**Table of Young's modulus, Debye temperature, maximum zone-centre phonon frequency without LO shift and volume per atom for crystals of two elements**

I ran SevenNet-l3i5 calculations in SevenNet for 17 crystals of two elements. The table gives their Young's modulus, Debye temperature, maximum zone-centre phonon frequency without LO shift and volume per atom.

\begin{tabular}{lrrrr}
\hline
crystal & Young's modulus (GPa) & elastic Debye temperature (K) & max. phonon at Γ, no LO shift (cm⁻¹) & volume per atom (Å³) \\
\hline
Sn2Te5 (C2/m) & 18.80 & 111.22 & 162 & 34.8 \\
Th3Pb2 (P4/mbm) & 57.94 & 143.37 & 122 & 32.1 \\
Si7Sn5 (P3m1) & 68.67 & 281.72 & 411 & 26.4 \\
CdS (wurtzite) & 41.28 & 205.01 & 273 & 26.2 \\
Si3Ge (P-4m2) & 113.12 & 454.57 & 441 & 21.2 \\
Ta2Br (C2/m) & 58.06 & 160.02 & 160 & 19.6 \\
Mg2Pt (P6\_222) & 55.52 & 212.26 & 261 & 19.1 \\
Ta3Mo2 (Fmmm) & 89.48 & 194.83 & 224 & 17.3 \\
Al7Pd3 (Im-3m) & 68.22 & 290.19 & 385 & 17.1 \\
NiRu11 (Pmm2) & 229.34 & 373.57 & 240 & 13.8 \\
NiSi2 (fluorite) & 49.65 & 271.48 & 274 & 13.4 \\
ZnO (P6\_3mc) & 107.66 & 389.68 & 528 & 12.4 \\
MoN (wurtzite) & 130.59 & 363.66 & 644 & 12.0 \\
Co4Ir (C2/m) & 268.35 & 429.02 & 309 & 11.7 \\
CoCu (Cm) & 174.58 & 400.06 & 284 & 11.5 \\
TiO2 (rutile) & 260.64 & 743.61 & 757 & 10.7 \\
BN (wurtzite) & 669.70 & 1625.92 & 1203 & 6.0 \\
\hline
\end{tabular}

BN has the highest Debye temperature in the table, at 1625.92 K. Sn2Te5 has the lowest, at 111.22 K. Crystals with a higher Debye temperature mostly have a higher Young's modulus as well. It is a tendency, not a strict rule. Against this, CdS has a higher Debye temperature than Th3Pb2 (205.01 K against 143.37 K). Its Young's modulus, 41.28 GPa, is lower than that of Th3Pb2, 57.94 GPa.